**Calculated density of states near the Fermi level and degree of spin polarisation near the Fermi level of crystals that contain aluminium**

Using GPAW at the PBEsol level, I obtained the density of states near the Fermi level and degree of spin polarisation near the Fermi level for 9 crystals that contain aluminium, as tabulated below. For the crystal structures, I relied on a prior relaxation performed with PBE. Note on the mass column: these values follow from the formulas and were not computed.

```
crystal,structure,DOS within 0.2 eV of the Fermi level (states/eV per atom),degree of spin polarisation (%),mean atomic mass (u)
AlCo6Mo,P-6m2,1.3,47.99,59.6
Nb3Mn3Al2,R3m,1.1,14.40,62.2
AlCo2Cu,P3m1,0.9,56.66,52.1
Mn3Al3Co2,P-6m2,0.7,14.93,45.5
Mn3Al3Rh2,P-6m2,0.7,23.97,56.4
ScTi2AlO6,P4/mmm,0.7,99.99,26.4
Mn3Al3Ir2,P-6m2,0.6,32.29,78.8
Sc2AlRuO6,R3,0.5,94.35,31.4
Al3CoPtRu,P4mm,0.4,4.51,72.7
```

Crystals with a higher mean atomic mass tend to have a lower degree of spin polarisation near the Fermi level. Compare AlCo6Mo and Mn3Al3Co2. The mean atomic mass of AlCo6Mo is higher (59.6 u against 45.5 u), but its degree of spin polarisation near the Fermi level is higher (47.99 % against 14.93 %), contrary to the tendency. The series Mn3Al3Co2 14.93 %, Mn3Al3Rh2 23.97 %, Mn3Al3Ir2 32.29 % shows a steady rise in degree of spin polarisation near the Fermi level from one member to the next. The 4 crystals that contain manganese have a mean degree of spin polarisation near the Fermi level of 21.40 %, against 60.70 % for the rest.